Elastic constant C13, elastic constant C33 and Young's modulus across crystals that contain ruthenium

Below are 13 crystals that contain ruthenium. The elastic constant C13, elastic constant C33 and Young's modulus shown for them are PBEsol results from the unnamed code.

<table>
<tr><th>crystal</th><th>C13 (GPa)</th><th>C33 (GPa)</th><th>Young's modulus (GPa)</th></tr>
<tr><td>Pt3Ru3W2 (P-6m2)</td><td>212</td><td>629</td><td>411.0</td></tr>
<tr><td>Co2RuMo (P4/mmm)</td><td>207</td><td>470</td><td>426.5</td></tr>
<tr><td>CoRuSi2 (P4/mmm)</td><td>165</td><td>442</td><td>239.6</td></tr>
<tr><td>Ti4NbRu5 (P4/m)</td><td>141</td><td>435</td><td>290.0</td></tr>
<tr><td>Al3Rh2Ru (P4/mmm)</td><td>134</td><td>379</td><td>309.5</td></tr>
<tr><td>TiNbRu2 (P4/mmm)</td><td>195</td><td>341</td><td>244.7</td></tr>
<tr><td>Al2NiRu (P4/mmm)</td><td>126</td><td>336</td><td>274.4</td></tr>
<tr><td>Al5CoRu4 (P4/mmm)</td><td>154</td><td>336</td><td>287.6</td></tr>
<tr><td>LuRu3Si2 (P6/mmm)</td><td>169</td><td>334</td><td>230.2</td></tr>
<tr><td>IrRuSiGe (P4mm)</td><td>192</td><td>319</td><td>171.0</td></tr>
<tr><td>TaAlRhRu (P4mm)</td><td>198</td><td>310</td><td>251.5</td></tr>
<tr><td>NiPd2RuGe2 (P-4m2)</td><td>162</td><td>303</td><td>119.8</td></tr>
<tr><td>NiCu2Ru (I4/mmm)</td><td>189</td><td>249</td><td>180.9</td></tr>
</table>

Co2RuMo has the highest Young's modulus here, 426.5 GPa. NiPd2RuGe2 has the lowest, 119.8 GPa. Put the Young's modulus next to the elastic constant C33. Where the Young's modulus is higher, the elastic constant C33 is mostly higher as well. Al5CoRu4 and CoRuSi2 break the pattern. The Young's modulus of Al5CoRu4 is higher: 287.6 GPa against 239.6 GPa. But its elastic constant C33 is lower: 336 GPa against 442 GPa. The same thing happens with TaAlRhRu and LuRu3Si2. TaAlRhRu has a Young's modulus of 251.5 GPa, and LuRu3Si2 has 230.2 GPa. That gives TaAlRhRu the higher Young's modulus. But in elastic constant C33 it is 310 GPa against 334 GPa, so TaAlRhRu's elastic constant C33 is lower. Look at the 3 crystals that contain nickel. On average their Young's modulus is 191.7 GPa. For the rest it is 286.2 GPa.